This table collects calculated electron affinity, ionisation energy and band gap for 11 films that contain gallium, obtained with PW91 in GPAW. Before these calculations, the structures were relaxed with a different method, PBEsol.

```
crystal             crystal structure    film  electron affinity (eV)  ionisation energy (eV)  band gap (eV)
ScGaN2(11-20)                    P3m1  10.1 Å                    2.47                   4.426           1.95
Al5GaN6(10-10)                   P31m  14.1 Å                    2.90                   5.905           3.01
LiGaO2(100)                    Pna2_1  13.5 Å                    3.68                   5.736           2.06
Al2Ga3InSb6(10-10)               P31m  13.1 Å                    3.80                   4.611           0.81
GaAlP2(010)                    Pmc2_1  20.0 Å                    3.83                   5.475           1.64
GaInSb2(11-20)                   P3m1   8.9 Å                    3.85                   4.798           0.95
TaGaO4(110)                  I4_1/amd   9.1 Å                    4.21                   7.649           3.44
Ga2PN(11-20)                     P3m1   7.0 Å                    4.22                   5.372           1.15
Ga5InN6(10-10)                   P31m  14.6 Å                    4.49                   6.060           1.57
Ga2O3(100)                       C2/m   6.0 Å                    4.84                   7.124           2.28
GaPO4(100)                        I-4   9.9 Å                    5.24                   8.561           3.32
```

As a tendency, the ionisation energy increases with the electron affinity, so crystals with a larger electron affinity mostly show a higher ionisation energy. GaInSb2(11-20) and Al5GaN6(10-10) break the pattern. The electron affinity is 3.85 eV for GaInSb2(11-20) and 2.90 eV for Al5GaN6(10-10), yet the ionisation energy of GaInSb2(11-20), 4.798 eV, is lower than the 5.905 eV of Al5GaN6(10-10). Ga2PN(11-20) and LiGaO2(100) form another exception: Ga2PN(11-20) has the larger electron affinity (4.22 eV against 3.68 eV), but its ionisation energy of 5.372 eV is lower than the 5.736 eV of LiGaO2(100). The largest electron affinity belongs to GaPO4(100), at 5.24 eV, while ScGaN2(11-20) has the smallest, at 2.47 eV.